Crystals that contain nitrogen: calculated effective electron mass, effective hole mass and band gap

For 14 crystals that contain nitrogen, the table gives the effective electron mass, effective hole mass and band gap as we calculate them with PBE, using CP2K. We relax the crystal structures with r2SCAN before these calculations. We add the mean atomic mass from the formula. It is not a result of the calculations.

\begin{tabular}{lrrrr}
\hline
crystal & mean atomic mass (u) & electron mass (mₑ) & hole mass (mₑ) & band gap (eV) \\
\hline
SrSi6N8 (Imm2) & 24.5 & 1.6 & 1.53 & 3.27 \\
AlGaBN3 (P3m1) & 24.9 & 0.4 & 0.57 & 2.90 \\
GaB2PN2 (P3m1) & 25.1 & 0.3 & 0.38 & 0.85 \\
BaSi6N8 (Imm2) & 27.9 & 1.1 & 1.69 & 3.32 \\
YSc2Al3N6 (Cm) & 28.7 & 0.5 & 0.81 & 1.05 \\
Y2ScAl8InN12 (Cm) & 30.1 & 0.4 & 1.48 & 2.83 \\
Ba2SrSi6N2O12 (P3) & 32.6 & 0.5 & 2.02 & 4.75 \\
YAl4InN6 (Cm) & 33.0 & 0.3 & 1.34 & 2.40 \\
Y3Al4N7 (C2/m) & 33.8 & 0.4 & 0.61 & 1.17 \\
YGaBN3 (P3m1) & 35.2 & 0.2 & 0.61 & 1.62 \\
Y3Ga4N7 (C2/m) & 46.0 & 0.2 & 0.57 & 1.56 \\
Y5Sc3In4N12 (I-4m2) & 50.3 & 0.2 & 0.31 & 0.48 \\
LiTaN2 (R-3m) & 54.0 & 0.7 & 0.39 & 1.48 \\
ZnCd2WN4 (Pc) & 66.3 & 0.8 & 1.32 & 1.48 \\
\hline
\end{tabular}

We see band gap and effective hole mass move together in most rows: a crystal with a larger band gap usually has a larger effective hole mass. AlGaBN3 and ZnCd2WN4 go against this tendency. The band gap of AlGaBN3 is larger (2.90 eV against 1.48 eV), yet its effective hole mass is smaller (0.57 mₑ against 1.32 mₑ).